# Calculated density, Grüneisen parameter, lattice parameter a and formation energy for crystals with the half-Heusler structure that contain germanium

Below are 13 crystals with the half-Heusler structure that contain germanium. Their density, Grüneisen parameter, lattice parameter a and formation energy come from PBEsol calculations carried out in VASP 6.6.1.

| crystal | density (g/cm³) | Grüneisen parameter at 300 K | a (Å) | formation energy (eV/atom) |
|---|---|---|---|---|
| LiAlGe | 3.35 | 1.20 | 5.9561 | −0.303 |
| CaMgGe | 3.01 | 1.31 | 6.7122 | −0.513 |
| LiGaGe | 4.74 | 1.31 | 5.9377 | −0.291 |
| LiInGe | 5.19 | 1.31 | 6.2894 | −0.259 |
| NaAlGe | 3.24 | 1.37 | 6.3101 | −0.031 |
| LiTlGe | 7.11 | 1.39 | 6.4258 | −0.102 |
| TiNiGe | 6.81 | 1.50 | 5.5917 | −0.743 |
| ZrNiGe | 7.49 | 1.53 | 5.8209 | −0.845 |
| TiPdGe | 7.40 | 1.56 | 5.8839 | −0.662 |
| ZrPdGe | 7.94 | 1.60 | 6.0929 | −0.825 |
| HfPtGe | 13.06 | 1.60 | 6.1000 | −1.004 |
| ScAuGe | 8.77 | 1.64 | 6.1954 | −0.750 |
| NiSiGe | 6.23 | 1.75 | 5.5387 | −0.301 |

Comparing any two crystals, the one with the higher density usually has the larger Grüneisen parameter too. The tendency does not hold for ZrNiGe and NiSiGe. Although ZrNiGe has the higher density, 7.49 g/cm³ compared with 6.23 g/cm³, its Grüneisen parameter of 1.53 is smaller than the 1.75 of NiSiGe.